We report the band gap, ionisation energy and mean nearest-neighbour distance of 17 films with (0001) faces. Each value was calculated with PBEsol, as implemented in Quantum ESPRESSO.

| crystal | crystal structure | film | band gap (eV) | ionisation energy (eV) | mean nearest-neighbour distance (Å) |
|---|---|---|---|---|---|
| Rb3Sb(0001) | P6_3/mmc | 22.3 Å | 0.2 | 2.125 | 3.67 |
| Te(0001) | P3_121 | 6.0 Å | 0.5 | 5.391 | 3.03 |
| LaCl3(0001) | P6_3/m | 10.8 Å | 3.9 | 6.884 | 2.82 |
| TlMo3Te3(0001) | P6_3/m | 9.1 Å | 0.2 | 4.536 | 2.76 |
| SrCd2As2(0001) | P-3m1 | 14.7 Å | 0.2 | 4.206 | 2.76 |
| In2S3(0001) | R-3c | 8.8 Å | 1.8 | 6.838 | 2.57 |
| Si3Cl(0001) | – | 10 Å, H-capped, Cl at the surface | 0.6 | 5.445 | 2.20 |
| Y2O3(0001) | R-3c | 14.9 Å | 2.3 | 3.487 | 2.18 |
| Bi2O3(0001) | R-3c | 4.6 Å | 1.9 | 4.638 | 2.17 |
| SnO2(0001) | P3_121 | 6.3 Å | 1.4 | 7.794 | 1.98 |
| Si3F(0001) | – | 10 Å, H-capped, F at the surface | 0.5 | 6.287 | 1.98 |
| MgTiO3(0001) | R-3 | 9.2 Å | 3.7 | 5.985 | 1.89 |
| Cu3AuO2(0001) | R-3m | 8.7 Å | 0.3 | 5.349 | 1.88 |
| TiZnO3(0001) | R-3 | 4.6 Å | 2.8 | 6.050 | 1.88 |
| GeO2(0001) | P3_121 | 9.5 Å | 3.5 | 8.245 | 1.74 |
| Al2O3(0001) | P3_121 | 8.3 Å | 3.5 | 7.008 | 1.71 |
| SiO2(0001) | P3_121 | 16.4 Å | 3.8 | 8.385 | 1.61 |

SiO2(0001) has the highest ionisation energy in the table, and Rb3Sb(0001) has the lowest ionisation energy. Crystals with a larger band gap tend to have a higher ionisation energy as well. The trend does not hold for MgTiO3(0001) and SnO2(0001). Although the band gap of MgTiO3(0001) is larger (3.7 eV compared with 1.4 eV), its ionisation energy is lower, at 5.985 eV against 7.794 eV.